For 6 crystals that contain sulfur, the table gives the density and mean nearest-neighbour distance. These are calculated values, obtained with ωB97X in VASP. The mean atomic mass column is read off the formula of each crystal and was not calculated.

| crystal | mean atomic mass (u) | density (g/cm³) | mean nearest-neighbour distance (Å) |
|---|---|---|---|
| AlAgS2 (P-4m2) | 50 | 3.8 | 2.35 |
| Cu2ZnSnS4 (I-42m) | 55 | 4.5 | 2.36 |
| ZnCuAgSnS4 (I-4) | 60 | 4.6 | 2.40 |
| ZnAg2SnS4 (I-42m) | 66 | 4.7 | 2.43 |
| PbS2 (I4/mcm) | 90 | 6.1 | 2.42 |
| PbSeS (Ima2) | 106 | 6.6 | 2.48 |

The mean nearest-neighbour distance ranges from 2.35 Å for AlAgS2 up to 2.48 Å for PbSeS. There is a tendency for the density and the mean nearest-neighbour distance to rise together: crystals with a higher density usually have a larger mean nearest-neighbour distance. One exception: PbS2 has a higher density than ZnAg2SnS4 (6.1 g/cm³ against 4.7 g/cm³), while its mean nearest-neighbour distance is smaller (2.42 Å against 2.43 Å).